The table lists the volume per atom and density of states near the Fermi level of 11 crystals of space group P6_3/mmc, as calculated with r2SCAN in the unnamed plane-wave code. Unlike the other values, the mean atomic mass follows from the chemical formula.

| crystal | mean atomic mass (u) | volume per atom (Å³) | DOS within 0.2 eV of the Fermi level (states/eV per atom) |
|---|---|---|---|
| Ta3C2 | 113 | 13.28 | 0.5 |
| InSiB | 51 | 17.43 | 0.2 |
| NaSb | 72 | 36.62 | 0.7 |
| Ni3Sn | 74 | 12.53 | 0.6 |
| Cu3Sn | 77 | 14.05 | 0.2 |
| VP | 41 | 13.68 | 0.9 |
| ScTi2N | 39 | 15.04 | 1.0 |
| Hf2PbC | 144 | 17.94 | 0.4 |
| Mo3Ge | 90 | 15.24 | 0.6 |
| Cu3Pd | 74 | 12.38 | 0.3 |
| Zr2GaC | 66 | 17.01 | 0.3 |

No systematic connection is found between the mean atomic mass and the volume per atom of the crystals listed. Of all entries, the volume per atom is largest for NaSb (36.62 Å³) and smallest for Cu3Pd (12.38 Å³).